Point defects in crystals that contain gallium, with maximum gap near the Fermi level and maximum shift of a host atom

Here are 16 point defects in crystals that contain gallium. The maximum gap near the Fermi level and maximum shift of a host atom in each row come from PBE calculations run in the unnamed plane-wave code.

| crystal | crystal structure | defect | max. gap near the Fermi level (eV) | max. shift of a host atom (Å) |
|---|---|---|---|---|
| GaAlSb2 | R3m | Al-on-Ga antisite, cell of 28 atoms | 0.295 | 0.003 |
| YGa2N3 | P3m1 | Ga vacancy (site 1 of 2), cell of 23 atoms | 0.458 | 0.300 |
| GaP | zinc blende | P interstitial, cell of 33 atoms | 0.830 | 0.747 |
| AlGa5P6 | P3m1 | Ga vacancy (site 1 of 5), cell of 47 atoms | 0.926 | 0.085 |
| LuGaIn2O6 | R3 | In-on-Ga antisite, cell of 40 atoms | 1.944 | 0.148 |
| Al6GaAs2P5 | R3m | As-on-P antisite (site 1 of 5), cell of 42 atoms | 1.305 | 0.064 |
| Ga2CdSe4 | I-4 | Se vacancy, cell of 34 atoms | 1.467 | 0.652 |
| Al2Ga3As5 | R3m | Ga vacancy (site 2 of 3), cell of 39 atoms | 0.400 | 0.284 |
| CaGa4O7 | C2/c | O vacancy (site 3 of 4), cell of 23 atoms | 2.478 | 0.277 |
| Ga3InCd2O8 | R-3m | Cd-on-Ga antisite, cell of 28 atoms | 0.918 | 0.214 |
| AlGa5In2N8 | Pm | N vacancy (site 8 of 8), cell of 31 atoms | 0.825 | 0.271 |
| Al5GaAs6 | Pmm2 | Al vacancy (site 2 of 3), cell of 23 atoms | 0.877 | 0.239 |
| Al3Ga2InN6 | P3m1 | Al-on-In antisite, cell of 48 atoms | 1.771 | 0.246 |
| AlGa3B2P6 | Cm | Ga vacancy (site 1 of 2), cell of 35 atoms | 0.599 | 0.603 |
| GaInN2 | R3m | N vacancy (next to 3 Ga and 1 In), cell of 27 atoms | 1.346 | 0.322 |
| YAlGa4N6 | Cm | Ga vacancy (site 2 of 2), cell of 35 atoms | 1.292 | 0.207 |

In this table the maximum gap near the Fermi level and the maximum shift of a host atom show no clear relation.